**Films that contain indium: mean nearest-neighbour distance, minimum direct gap and ionisation energy**

Here we look at 10 films that contain indium. Their mean nearest-neighbour distance, minimum direct gap and ionisation energy were calculated with r2SCAN, using VASP 6.6.1, and are collected in the table.

\begin{tabular}{lrrrrr}
\hline
crystal & crystal structure & film & mean nearest-neighbour distance (Å) & minimum direct gap (eV) & ionisation energy (eV) \\
\hline
ScInO3(11-20) & R3c & 8.1 Å & 2.0529 & 2.515 & 6.794 \\
AlInAs2(11-20) & P3m1 & 4.1 Å & 2.4480 & 2.292 & 5.749 \\
AlGaInAs3(11-20) & P3m1 & 4.2 Å & 2.4298 & 2.114 & 5.608 \\
GaIn3Te2Se2(100) & C2 & 4.1 Å & 2.6621 & 1.858 & 5.511 \\
InAlN2(11-20) & R3m & 6.6 Å & 1.8968 & 1.486 & 5.389 \\
Ga3InAs2P2(010) & Cm & 10.0 Å & 2.3889 & 1.398 & 5.325 \\
AlInSbP(11-20) & R3m & 10.7 Å & 2.4694 & 1.152 & 5.237 \\
LiInO2(110) & I4\_1/amd & 4.6 Å & 2.0242 & 1.726 & 5.171 \\
Al2InSb3(010) & Imm2 & 6.7 Å & 2.6980 & 0.832 & 4.990 \\
GaIn3Sb2As2(010) & Cm & 6.6 Å & 2.6011 & 0.762 & 4.970 \\
\hline
\end{tabular}

The ionisation energy ranges from 4.970 eV for GaIn3Sb2As2(010) up to 6.794 eV for ScInO3(11-20). On the whole, a higher ionisation energy goes with a larger minimum direct gap in this table. Check Ga3InAs2P2(010) and LiInO2(110) for yourself. Ga3InAs2P2(010) has the higher ionisation energy (5.325 eV, against 5.171 eV for LiInO2(110)), yet its minimum direct gap (1.398 eV) is smaller than that of LiInO2(110) (1.726 eV). A mean ionisation energy of 5.066 eV is found for the 3 crystals that contain antimony, and one of 5.650 eV for the rest.